The band gaps listed here for 9 crystals of space group Cm are calculated values (PBE+SOC, VASP 6.6.1). The calculations use structures relaxed previously with PBEsol. Mean atomic masses come from the chemical formulas, not from the calculations.

| crystal | mean atomic mass (u) | band gap (eV) |
|---|---|---|
| Ge3Pb | 106 | 0.00 |
| Sn2Pb2SeS3 | 103 | 0.23 |
| Ge3Sn | 84 | 0.00 |
| Cd2Sn2SeS3 | 80 | 0.16 |
| Ge2Sn2SeS3 | 70 | 0.00 |
| SiGe3 | 61 | 0.36 |
| Mg2Sn2SeS3 | 58 | 0.78 |
| SiGe | 50 | 0.42 |
| SiGeSnC3 | 43 | 0.99 |

- The 3 crystals that contain silicon have a mean band gap of 0.59 eV, the others one of 0.20 eV.
- In this table, a higher mean atomic mass usually comes with a smaller band gap.
- Not every pair fits. Although the mean atomic mass of Sn2Pb2SeS3 is higher than that of Ge2Sn2SeS3 (103 u, 70 u), its band gap, 0.23 eV, is larger than the 0.00 eV of Ge2Sn2SeS3.